Crystals that contain phosphorus: band gap, volume per atom and effective hole mass

Below you'll find the band gap, volume per atom and effective hole mass of 8 crystals that contain phosphorus. Everything was calculated in the unnamed code at the PBE level.

```json
[
  {"crystal": "Al3As2P", "structure": "Cmc2_1", "band gap (eV)": 1.82, "volume per atom (Å³)": 22.6, "hole mass (mₑ)": 0.3},
  {"crystal": "Al5As3P2", "structure": "R3m", "band gap (eV)": 1.36, "volume per atom (Å³)": 22.4, "hole mass (mₑ)": 0.3},
  {"crystal": "SiPN3", "structure": "Amm2", "band gap (eV)": 1.30, "volume per atom (Å³)": 11.1, "hole mass (mₑ)": 0.8},
  {"crystal": "Al2GaIn2P5", "structure": "Pm", "band gap (eV)": 1.20, "volume per atom (Å³)": 22.9, "hole mass (mₑ)": 0.2},
  {"crystal": "Mg2Zn2Si4P5N3", "structure": "P1", "band gap (eV)": 1.10, "volume per atom (Å³)": 16.2, "hole mass (mₑ)": 0.8},
  {"crystal": "AlInAsP", "structure": "R3m", "band gap (eV)": 1.04, "volume per atom (Å³)": 24.9, "hole mass (mₑ)": 0.2},
  {"crystal": "AlIn3As2P2", "structure": "Pmm2", "band gap (eV)": 0.37, "volume per atom (Å³)": 26.4, "hole mass (mₑ)": 0.1},
  {"crystal": "Ga5As4P", "structure": "R3m", "band gap (eV)": 0.37, "volume per atom (Å³)": 23.1, "hole mass (mₑ)": 0.1}
]
```

There's a general trend here: the larger the effective hole mass, the larger the band gap, more or less. SiPN3 and Al3As2P don't follow the trend. The effective hole mass of SiPN3 is 0.8 mₑ, that of Al3As2P 0.3 mₑ, yet SiPN3 has the smaller band gap: 1.30 eV against 1.82 eV. PBE usually gives volumes slightly larger than measured, so its densities come out slightly too low. The calculations say nothing about whether each of these crystals can be made, and some of them exist only on paper.